Consider the 9 crystals of space group R-3m in the table below, whose volume per atom and band gap have been obtained from PBEsol calculations run in SIESTA. The mean atomic mass is fixed by the formula, so it is not among the calculated results. We expect the band gaps from PBEsol to be somewhat smaller than measured ones, as is usually the case.

```
crystal     volume per atom (Å³)  mean atomic mass (u)  band gap (eV)
CoCuO2                     9.611                  38.6          0.325
ScOF                      10.743                  26.7          4.383
Nb2CO                     11.303                  53.5          0.000
CuRu                      12.614                  82.3          0.000
Hf2NiRuSi2                16.999                  95.5          0.000
LiScS2                    17.296                  29.0          1.338
Rb2Sn2O3                  23.075                  65.2          1.010
Sb                        30.472                 121.8          0.000
TlBiTe2                   34.377                 167.1          0.263
```

There is a general tendency for the band gap to be smaller in crystals whose mean atomic mass is higher, even if not every pair follows it. TlBiTe2 and Nb2CO go against this tendency. TlBiTe2 has the higher mean atomic mass (167.1 u against 53.5 u), yet its band gap is larger: 0.263 eV against 0.000 eV.